# Results for crystals that contain magnesium: volume per atom and formation energy

This table gives the volume per atom and formation energy of 9 crystals that contain magnesium. The values are results of calculations with MACE-MPA-0 in MACE.

| crystal | structure | volume per atom (Å³) | formation energy (eV/atom) |
|---|---|---|---|
| MgAl2O4 | spinel | 9.700 | -3.13 |
| Li2MgZrO4 | I-4m2 | 10.305 | -2.82 |
| MgNbO3 | cubic perovskite | 12.924 | -2.21 |
| MgSnO2 | P3m1 | 17.903 | -1.90 |
| MgZn2GeO4 | Ima2 | 14.054 | -1.61 |
| MgCu2SiSe4 | Pmn2_1 | 22.595 | -0.54 |
| MgSc2Ga2 | P4/mbm | 20.143 | -0.53 |
| Mg4SnPbP4 | I-42m | 21.788 | -0.28 |
| MgBe3Ge4P8 | C2 | 18.819 | -0.25 |

- Crystals with a larger volume per atom tend to have a higher formation energy as well. The rule is not strict.
- Not every pair follows this. MgCu2SiSe4 has a volume per atom of 22.595 Å³, and MgBe3Ge4P8 one of 18.819 Å³. The formation energy of MgCu2SiSe4 is lower, however, at -0.54 eV/atom compared with -0.25 eV/atom.
- The 5 crystals that contain oxygen have a mean formation energy of -2.33 eV/atom. For the others, the mean is -0.40 eV/atom.

Whether all of these crystals can be made is not shown by such calculations. Some of them are purely theoretical.